This table gives the elastic constant C13, elastic constant C33 and mean nearest-neighbour distance of 10 crystals that contain gallium. Every value was computed with PET-OMAD-S using UPET 0.3.1.

| crystal | C13 (GPa) | C33 (GPa) | mean nearest-neighbour distance (Å) |
|---|---|---|---|
| Li3GaIn (R3m) | 6.6 | 85.10 | 2.73 |
| Li6GaCu (P-6m2) | 9.5 | 63.21 | 2.69 |
| Ga6InSb7 (R3m) | 25.1 | 91.30 | 2.66 |
| CaGaSnH (P3m1) | 28.4 | 50.31 | 2.15 |
| ZnAlGaSe4 (I-4) | 31.7 | 68.14 | 2.42 |
| Ga2BiP (I-42d) | 42.8 | 78.89 | 2.46 |
| Ga3AsPN (P3m1) | 50.4 | 191.96 | 2.18 |
| GaInS3 (R32) | 52.1 | 127.94 | 2.48 |
| Ga4InAs2N3 (R3m) | 60.0 | 212.82 | 2.06 |
| GaCuRu (I4mm) | 168.4 | 231.62 | 2.54 |

Across the table, elastic constant C33 mostly increases along with elastic constant C13, so a higher elastic constant C13 tends to mean a higher elastic constant C33. CaGaSnH and Li3GaIn run against this tendency: CaGaSnH has the higher elastic constant C13 of the two (28.4 GPa against 6.6 GPa), yet its elastic constant C33 is lower (50.31 GPa against 85.10 GPa). Also against the trend: ZnAlGaSe4 has a higher elastic constant C13 than Ga6InSb7 (31.7 GPa vs. 25.1 GPa) but a lower elastic constant C33 (68.14 GPa vs. 91.30 GPa). Values of elastic constant C13 range from 6.6 GPa for Li3GaIn up to 168.4 GPa for GaCuRu.